The values below were calculated, not measured. They cover net spin moment per atom, density of states near the Fermi level and degree of spin polarisation near the Fermi level for 20 crystals that contain manganese and were obtained with WC in SIESTA. The crystal structures had been relaxed with PBE beforehand.

| crystal | structure | net moment per atom (μB) | DOS within 0.2 eV of the Fermi level (states/eV per atom) | degree of spin polarisation (%) |
|---|---|---|---|---|
| MnFe4Ni2 | R-3m | 2.0 | 1.4 | 28 |
| MnFe3Pd4 | I4/mmm | 1.8 | 0.9 | 69 |
| MnFe3Pt4 | I4/mmm | 1.8 | 0.9 | 43 |
| MnFe3Ni4 | I4/mmm | 1.7 | 0.9 | 39 |
| Mn2O3 | R-3c | 1.6 | 0.4 | 67 |
| MnNi2Pt | Pmmm | 1.2 | 1.2 | 20 |
| MnNi3 | Pmmm | 1.2 | 1.2 | 31 |
| Mn6GaCdC2 | P4/mmm | 1.2 | 0.9 | 12 |
| MnCdTeSe | P3m1 | 1.2 | 0.2 | 2 |
| MnZnTeSe | P3m1 | 1.2 | 0.3 | 3 |
| MnAlNiPd | P4mm | 1.1 | 0.5 | 27 |
| Mn2AlInCo4 | R-3m | 1.0 | 0.7 | 50 |
| MnNi2Sn | Heusler | 1.0 | 0.6 | 24 |
| MnGeSn | P4/nmm | 1.0 | 0.7 | 31 |
| LaMn2Si2 | I4/mmm | 0.7 | 0.6 | 18 |
| Ta3Mn3Sb2 | Pmm2 | 0.7 | 0.7 | 31 |
| MnFe3B4 | Pm | 0.7 | 0.6 | 61 |
| NbMnP2 | P-3m1 | 0.5 | 0.6 | 14 |
| MnCoB2 | Pmn2_1 | 0.5 | 0.5 | 47 |
| MnRu3 | Pmmm | 0.4 | 1.1 | 6 |

Across these crystals, the net spin moment per atom showed no clear dependence on the degree of spin polarisation near the Fermi level. The series MnFe3Ni4 39 %, MnFe3Pd4 69 %, MnFe3Pt4 43 % replaced one element by the next in its group, and the degree of spin polarisation near the Fermi level changed direction along the way.

In degree of spin polarisation near the Fermi level, the table spanned 2 % (MnCdTeSe) to 69 % (MnFe3Pd4). A mean degree of spin polarisation near the Fermi level of 48 % was found for the 5 crystals that contain iron, and of 26 % for the others.